**Calculated densities of states near the Fermi level for crystals that contain silicon**

Here are 8 crystals that contain silicon with their densities of states near the Fermi level. The values were calculated with r2SCAN, using VASP 6.6.1. The structures were not relaxed with the same method. That step had been done with PBE beforehand. The mean atomic mass column did not need any calculation, since it comes straight from the chemical formula.

```
crystal      structure  DOS within 0.2 eV of the Fermi level (states/eV per atom)  mean atomic mass (u)
Ta6AlSi           Pm-3                                                      1.200                   143
NiPt3Si2Ge2         Pm                                                      0.281                   106
HfTa2SiC2         P3m1                                                      0.381                    99
PdIrSi2         Pmn2_1                                                      0.167                    89
YbNi2SiGe         I4mm                                                      0.588                    78
InSi          wurtzite                                                      0.488                    71
ZrTa2Si6          C222                                                      0.214                    69
Cr6AlSi           Pm-3                                                      0.711                    46
```

There is no clear pattern linking the mean atomic mass to the density of states near the Fermi level in these data. Ta6AlSi has the highest density of states near the Fermi level in the table, at 1.200 states/eV per atom. The lowest density of states near the Fermi level belongs to PdIrSi2, at 0.167 states/eV per atom. Calculations of this sort don't establish that each crystal can be made, and some of them exist only on paper.